# Table of elastic constant C44 and longitudinal speed of sound for crystals that contain tantalum

The elastic constant C44 and longitudinal speed of sound given here for 14 crystals that contain tantalum come from PET-OMat-S calculations in UPET.

| crystal | structure | C44 (GPa) | longitudinal speed of sound (km/s) |
|---|---|---|---|
| TaAlGa2 | I-4m2 | 74.83 | 5.1 |
| LaZrTaO6 | P312 | 51.03 | 5.7 |
| TaW | CsCl type | 60.38 | 4.3 |
| Zr2TaSiC2 | P3m1 | 132.17 | 6.5 |
| Ta2Nb3 | R-3m | 29.93 | 4.2 |
| TaNbMoC2 | R3m | 105.11 | 6.4 |
| Ta2W3N5 | P-6m2 | 104.61 | 5.9 |
| ZrTaN2 | P-3m1 | 147.45 | 6.4 |
| Ta2NbCo9 | P-3m1 | 101.59 | 5.7 |
| TaAlCoIr | P4mm | 107.10 | 5.0 |
| Ba2TaFeO6 | P4/mmm | 96.51 | 6.0 |
| Ta3NbCo8 | P3m1 | 76.34 | 5.3 |
| TiTa2Si2 | P4/mbm | 138.31 | 5.9 |
| Hf3Ta2Si | P6_3/mmc | 61.29 | 4.1 |

The longitudinal speed of sound ranges from 4.1 km/s for Hf3Ta2Si to 6.5 km/s for Zr2TaSiC2. Where the longitudinal speed of sound is higher, the elastic constant C44 is mostly higher as well. Ba2TaFeO6 is an exception: its longitudinal speed of sound is higher than that of TaAlCoIr (6.0 km/s against 5.0 km/s), yet its elastic constant C44 is lower (96.51 GPa against 107.10 GPa). The same reversal holds for TaNbMoC2 relative to TiTa2Si2: a higher longitudinal speed of sound (6.4 km/s against 5.9 km/s) together with a lower elastic constant C44 (105.11 GPa against 138.31 GPa). Whether each of these crystals can be made is not settled by such calculations, and some are known only on paper.